Films with (010) faces: minimum direct gap, electron affinity and ionisation energy

The minimum direct gap, electron affinity and ionisation energy given here for 11 films with (010) faces are computed values. They come from r2SCAN calculations carried out with the unnamed plane-wave code. Structural relaxation was done separately, using PBEsol.

```
crystal	crystal structure	film	minimum direct gap (eV)	electron affinity (eV)	ionisation energy (eV)
SiO2(010)	Pna2_1	14.1 Å	4.441	3.94	8.4
Ga3AlN4(010)	Cm	7.9 Å	2.385	3.61	6.0
AlGa4InAs2P4(010)	Cm	17.8 Å	1.511	4.35	5.4
Ge2BiSbTe5(010)	Cm	12.1 Å	0.579	4.04	4.6
Sc2GaInN4(010)	P2_1/m	6.3 Å	1.044	3.25	4.3
GeTe2O6(010)	P2_1/c	13.8 Å	2.990	4.06	7.1
Al3SbAsP(010)	Cm	8.2 Å	1.539	4.25	5.6
In2Ag3BiO6(010)	C2/m	5.1 Å	1.399	3.51	4.9
NbAlO4(010)	Pnc2	11.5 Å	3.476	4.16	7.6
Ag2Te(010)	P2_1/c	4.4 Å	0.517	3.84	4.4
Bi2Se3(010)	Pnma	8.2 Å	1.587	4.16	5.7
```

In this table, minimum direct gap and ionisation energy mostly rise together. A few crystals may depart from this. The trend does not hold for Sc2GaInN4(010) and Ge2BiSbTe5(010). Sc2GaInN4(010) has a larger minimum direct gap than Ge2BiSbTe5(010) (1.044 eV and 0.579 eV). Its ionisation energy of 4.3 eV is still lower than the 4.6 eV of Ge2BiSbTe5(010). The ionisation energy of SiO2(010) is the highest in this set, at 8.4 eV. At the other end, Sc2GaInN4(010) has an ionisation energy of 4.3 eV.